# Calculated Poisson's ratio, Debye temperature and minimum optical phonon frequency of crystals of space group P-43m

For 6 crystals of space group P-43m, the Poisson's ratio, Debye temperature and minimum optical phonon frequency given here were obtained from MACE-MPA-0+D3(BJ) calculations carried out with MACE 0.3.16.

| crystal | Poisson's ratio | elastic Debye temperature (K) | min. optical phonon at Γ (cm⁻¹) |
|---|---|---|---|
| NbAg3Se4 | 0.339 | 149 | 21.6 |
| In4Sb3P | 0.339 | 187 | 38.7 |
| GaIn3Sb4 | 0.325 | 189 | 39.0 |
| NaSrIn3P4 | 0.405 | 185 | 49.5 |
| NaCaIn3P4 | 0.369 | 231 | 51.9 |
| Al4Sb3As | 0.314 | 283 | 68.1 |

Of all the crystals in the table, Al4Sb3As shows the highest Debye temperature (283 K) and NbAg3Se4 the lowest (149 K). In general, a higher minimum optical phonon frequency goes along with a higher Debye temperature in this set. NaSrIn3P4 and In4Sb3P go against this: NaSrIn3P4 has the higher minimum optical phonon frequency of the two (49.5 cm⁻¹ against 38.7 cm⁻¹), yet its Debye temperature is lower (185 K against 187 K).